All 7 crystals that contain boron in the table were calculated in the unnamed code with r2SCAN, and the phonon-limited resistivity at 300 K, Drude plasma energy and density given are the resulting values.

| crystal | structure | resistivity from phonons at 300 K (μΩ cm) | Drude plasma energy (eV) | density (g/cm³) |
|---|---|---|---|---|
| AlB2 | P6/mmm | 4.0 | 9.16 | 3.18 |
| NbB2 | I4_1/amd | 9.5 | 8.23 | 6.88 |
| WB | Cmcm | 13.1 | 7.48 | 15.62 |
| HfB | Cmcm | 17.4 | 5.10 | 12.18 |
| LuRh3B | Pm-3m | 24.2 | 3.71 | 11.56 |
| ScRh3B | Pm-3m | 27.9 | 3.70 | 8.84 |
| Ti3AlB | Pm-3m | 42.7 | 3.39 | 3.91 |

The phonon-limited resistivity at 300 K is highest for Ti3AlB and lowest for AlB2, at 42.7 μΩ cm and 4.0 μΩ cm respectively. Sorting the crystals by phonon-limited resistivity at 300 K gives exactly the reverse of the order obtained by sorting them by Drude plasma energy, with no exceptions.